### Overview of the calculated product of resistivity and mean free path and mean nearest-neighbour distance of crystals that contain sulfur

The table lists the calculated product of resistivity and mean free path and mean nearest-neighbour distance of 17 crystals that contain sulfur. All values were obtained with PBE+D3(BJ) in VASP 6.6.1.

```
crystal           resistivity × mean free path (×10⁻¹⁶ Ω m²)  mean nearest-neighbour distance (Å)
Hf2TeSeS2 (P3m1)                                        44.2                               2.6126
VS2 (P6_3/mmc)                                          20.4                               2.3384
NbMoSe3S (P3m1)                                         31.0                               2.5168
NbS2 (R3m)                                              14.8                               2.4643
TaWSe2S2 (P-6m2)                                        31.6                               2.5008
ReMoTe2S2 (P3m1)                                        30.5                               2.5056
TaS2 (P6_3/mmc)                                         15.4                               2.4671
TaWSe2S2 (P3m1)                                         30.1                               2.4908
Zr2TeSeS2 (P3m1)                                        47.9                               2.6312
TiS2 (CdI2 type)                                        62.8                               2.4081
TaMoTeS3 (P3m1)                                         33.3                               2.4876
NbWSe2S2 (P3m1)                                         29.1                               2.4779
WSnSe2S2 (P-6m2)                                        20.0                               2.6087
Pt2Te2SeS (P3m1)                                        23.7                               2.5770
NbS2 (P6_3/mmc)                                         13.6                               2.4654
NbWSeS3 (P3m1)                                          27.5                               2.4567
PdTeS (P3m1)                                            14.3                               2.5451
```

When the crystals are compared by product of resistivity and mean free path, no consistent trend in the mean nearest-neighbour distance is observed.